Table of mean nearest-neighbour distance, work function and surface energy for films that contain silicon

Calculated mean nearest-neighbour distance, work function and surface energy of 14 films that contain silicon (r2SCAN, the unnamed code).

```
crystal         crystal structure    film  mean nearest-neighbour distance (Å)  work function (eV)  surface energy (J/m²)
PtSi(001)                    Pnma   5.9 Å                                2.446                 4.9                  1.583
CoNiSiGe(010)              Pmn2_1   5.3 Å                                2.298                 4.8                  2.252
CoPtSi2(010)               Pmc2_1  11.8 Å                                2.274                 4.7                  2.226
NiPtSi2(010)               Pmc2_1  17.6 Å                                2.315                 4.7                  2.206
NiRuSi2(100)               Pmn2_1   9.0 Å                                2.301                 4.7                  2.171
CoIrSi2(001)                 P2_1   9.2 Å                                2.335                 4.7                  1.614
NbSiAs(100)                P4/nmm   8.7 Å                                2.574                 4.5                  1.976
PdPtSiGe(010)              Pmc2_1  12.2 Å                                2.438                 4.3                  1.613
TiNiSi(001)                  Pnma  10.4 Å                                2.379                 3.9                  2.834
LaNi2SiSn(100)               I4mm   4.3 Å                                2.390                 3.7                  1.202
LaAlSi2(11-20)              P-3m1  10.4 Å                                2.607                 3.6                  0.957
BaPdSiGe2(100)               I4mm   4.5 Å                                2.654                 3.5                  0.748
MgSi(010)                     P-1  11.5 Å                                2.563                 3.2                  0.761
LaCoSi(100)                P4/nmm   8.0 Å                                2.446                 2.9                  1.256
```

The mean nearest-neighbour distance ranges from 2.274 Å for CoPtSi2(010) to 2.654 Å for BaPdSiGe2(100). On the whole, the surface energy is lower where the mean nearest-neighbour distance is larger. NbSiAs(100) is an exception: its mean nearest-neighbour distance is larger than that of LaNi2SiSn(100) (2.574 Å against 2.390 Å), yet its surface energy is higher (1.976 J/m² against 1.202 J/m²). Likewise, TiNiSi(001) has a larger mean nearest-neighbour distance than NiRuSi2(100) (2.379 Å against 2.301 Å), and its surface energy (2.834 J/m²) is nonetheless higher than that of NiRuSi2(100) (2.171 J/m²). Although NbSiAs(100) and MgSi(010) have almost equal mean nearest-neighbour distance (2.574 Å, 2.563 Å), the surface energy is 1.976 J/m² for NbSiAs(100) and 0.761 J/m² for MgSi(010).